**Films with (110) faces: surface energy, work function and density of states near the Fermi level**

Here you find 7 films with (110) faces with their surface energy, work function and density of states near the Fermi level, all calculated with r2SCAN using the unnamed code.

| crystal | crystal structure | film | surface energy (J/m²) | work function (eV) | DOS within 0.2 eV of the Fermi level (states/eV per atom) |
|---|---|---|---|---|---|
| Sn(110) | fcc | 8.5 Å | 0.3 | 4.10 | 0.6 |
| InSn(110) | P4/mmm | 9.4 Å | 0.5 | 4.18 | 0.5 |
| Li(110) | fcc | 10.7 Å | 0.5 | 2.92 | 0.5 |
| PdAsSe(110) | P2_13 | 12.9 Å | 0.8 | 5.17 | 0.4 |
| Al3NiRu(110) | I4mm | 8.6 Å | 1.7 | 4.65 | 0.4 |
| Ti(110) | fcc | 4.3 Å | 2.0 | 3.34 | 0.9 |
| ZrC(110) | rock salt | 6.6 Å | 3.3 | 2.97 | 0.2 |

Among these crystals, knowing the work function tells me little about the density of states near the Fermi level. I find Li(110) and ZrC(110) nearly matched in work function (2.92 eV, 2.97 eV), while their density of states near the Fermi level values (0.5 states/eV per atom, 0.2 states/eV per atom) are clearly different.